We calculated the density, mean nearest-neighbour distance and phonon-limited hole mobility at 300 K of 10 crystals that contain carbon with r2SCAN, using VASP. The values are collected below. The mobility also draws on other calculations: HSE06 bands from VASP, and GGA electron–phonon couplings from Quantum ESPRESSO. Unlike the other columns, the mean atomic mass needs no calculation and follows from the formula.

| crystal | density (g/cm³) | mean nearest-neighbour distance (Å) | mean atomic mass (u) | hole mobility at 300 K (cm²/(V s)) |
|---|---|---|---|---|
| LiAlC (half-Heusler) | 2.598 | 2.120 | 15 | 129.0 |
| SiC (Pnnm) | 3.068 | 1.754 | 20 | 803.4 |
| Al4C3 (R-3m) | 2.988 | 1.961 | 21 | 23.6 |
| CaAl2C2 (P-3m1) | 3.021 | 2.182 | 24 | 77.8 |
| B2SeC (I-42d) | 4.742 | 1.775 | 28 | 902.8 |
| LiGaC (half-Heusler) | 4.858 | 2.143 | 30 | 194.7 |
| ZrSiC2 (P6_3mc) | 4.444 | 1.954 | 36 | 217.6 |
| B2TeC (I-42d) | 5.804 | 1.855 | 40 | 606.8 |
| Al2TeC (I-42d) | 4.310 | 2.175 | 48 | 69.1 |
| HfSiC2 (P6_3mc) | 7.325 | 1.965 | 58 | 179.4 |

The highest phonon-limited hole mobility at 300 K in the table belongs to B2SeC (902.8 cm²/(V s)), the lowest to Al4C3 (23.6 cm²/(V s)). The mean nearest-neighbour distance and the phonon-limited hole mobility at 300 K tend to move in opposite directions: where the mean nearest-neighbour distance is larger, the phonon-limited hole mobility at 300 K is usually lower. LiGaC and Al4C3 break the pattern. LiGaC has the larger mean nearest-neighbour distance, 2.143 Å to 1.961 Å, but its phonon-limited hole mobility at 300 K is higher, 194.7 cm²/(V s) to 23.6 cm²/(V s).